### Computed values for crystals of space group R3m: density, longitudinal speed of sound, volume per atom and elastic constant C33

Here we turn to 15 crystals of space group R3m, whose density, longitudinal speed of sound, volume per atom and elastic constant C33 were calculated with GFN1-xTB. All calculations were made in tblite, and the table below sets out the results.

| crystal | density (g/cm³) | longitudinal speed of sound (km/s) | volume per atom (Å³) | C33 (GPa) |
|---|---|---|---|---|
| B4SbAsP2 | 4.7 | 8.0 | 13.355 | 338 |
| B5P4N | 3.0 | 11.0 | 10.786 | 436 |
| Si8GeSn | 3.0 | 6.5 | 23.016 | 152 |
| AlIn6As2P5 | 4.7 | 4.4 | 25.919 | 107 |
| AlGa4As4P | 4.6 | 4.7 | 23.201 | 111 |
| In2AsP | 5.1 | 4.1 | 27.239 | 96 |
| In7As5P2 | 5.3 | 3.8 | 27.599 | 88 |
| Ga7As2P5 | 4.1 | 5.2 | 22.905 | 126 |
| Ga7As5P2 | 4.7 | 4.7 | 23.534 | 115 |
| Si3Ge6Sn5 | 4.9 | 4.2 | 26.689 | 102 |
| Al3Ga4As7 | 4.6 | 4.7 | 22.992 | 111 |
| Al3Ga2As4P | 4.1 | 5.1 | 22.340 | 117 |
| Al7As5P2 | 3.4 | 5.6 | 21.544 | 125 |
| Si2Ge5Sn3 | 5.0 | 4.4 | 26.009 | 119 |
| GaInP2 | 4.2 | 5.2 | 24.119 | 135 |

As a broad tendency, the crystals with the higher elastic constant C33 are also those with the higher longitudinal speed of sound, but the tendency admits exceptions. Compare Si2Ge5Sn3 with AlGa4As4P. The elastic constant C33 is 119 GPa for Si2Ge5Sn3 and 111 GPa for AlGa4As4P, so that of Si2Ge5Sn3 is higher. Even so, the longitudinal speed of sound of Si2Ge5Sn3, 4.4 km/s, is lower than that of AlGa4As4P, 4.7 km/s.